## Computed values: effective hole mass, band gap and effective electron mass of sheets that contain selenium

Here are 10 sheets that contain selenium. For each one the table gives the effective hole mass, band gap and effective electron mass. These are calculated values, from LDA runs in SIESTA. Before these calculations, each crystal structure had been relaxed with r2SCAN+D3(BJ).

| crystal | form | hole mass (mₑ) | band gap (eV) | electron mass (mₑ) |
|---|---|---|---|---|
| Ga3In3Te2Se4 | 2 layers | 2.1 | 1.0 | 0.13 |
| InSe | 4 layers | 1.0 | 1.3 | 0.29 |
| GaInSe2 | 3 layers | 2.1 | 0.8 | 0.13 |
| W4Se7S | single layer | 0.5 | 1.6 | 0.37 |
| In2SeS | 4 layers | 3.4 | 0.8 | 0.15 |
| SnSeS | 2 layers | 0.7 | 0.8 | 0.32 |
| In2TeSe | single layer | 3.8 | 1.4 | 0.16 |
| Ga3InSe4 | 2 layers | 2.3 | 1.2 | 0.13 |
| MoTeSe | 2 layers | 1.6 | 0.6 | 0.60 |
| WMoSeS3 | 2 layers | 1.1 | 1.0 | 0.40 |

The largest band gap belongs to W4Se7S, with 1.6 eV. The smallest band gap belongs to MoTeSe, with 0.6 eV. Sorting by effective hole mass does not sort by band gap. In this set they seem unrelated.